Here the volume per atom and longitudinal speed of sound of 10 crystals of three elements are shown. Each value was calculated in GPAW, with PBEsol as the method.

\begin{tabular}{lrrr}
\hline
crystal & structure & volume per atom (Å³) & longitudinal speed of sound (km/s) \\
\hline
Pb2SbF & P4/mmm & 26.81 & 2.975 \\
RbBiSe2 & R-3m & 31.31 & 3.216 \\
GaInSb2 & P-4m2 & 31.34 & 3.740 \\
TaSi3Ge4 & P-43m & 22.61 & 4.604 \\
Na2HCl & R-3m & 18.15 & 4.773 \\
Ca3AsCl3 & Pm-3m & 26.30 & 5.345 \\
NiSiGe & half-Heusler & 14.20 & 5.614 \\
VInC2 & R3m & 13.63 & 6.040 \\
ScInN2 & Pmmn & 11.82 & 7.296 \\
SnSiO4 & Cmmm & 9.95 & 8.406 \\
\hline
\end{tabular}

For SnSiO4, the longitudinal speed of sound is highest in the table, at 8.406 km/s. For Pb2SbF, it is lowest, at 2.975 km/s. As a rule, crystals with a larger volume per atom are seen to have a lower longitudinal speed of sound, although there are exceptions. Not all crystals follow the trend, as GaInSb2 and Pb2SbF show. The volume per atom is larger for GaInSb2 (31.34 Å³ versus 26.81 Å³), but the longitudinal speed of sound of GaInSb2, 3.740 km/s, is higher than that of Pb2SbF, 2.975 km/s. The volume per atom of Pb2SbF (26.81 Å³) is close to that of Ca3AsCl3 (26.30 Å³). Their longitudinal speed of sound, however, differs clearly, with 2.975 km/s for Pb2SbF against 5.345 km/s for Ca3AsCl3.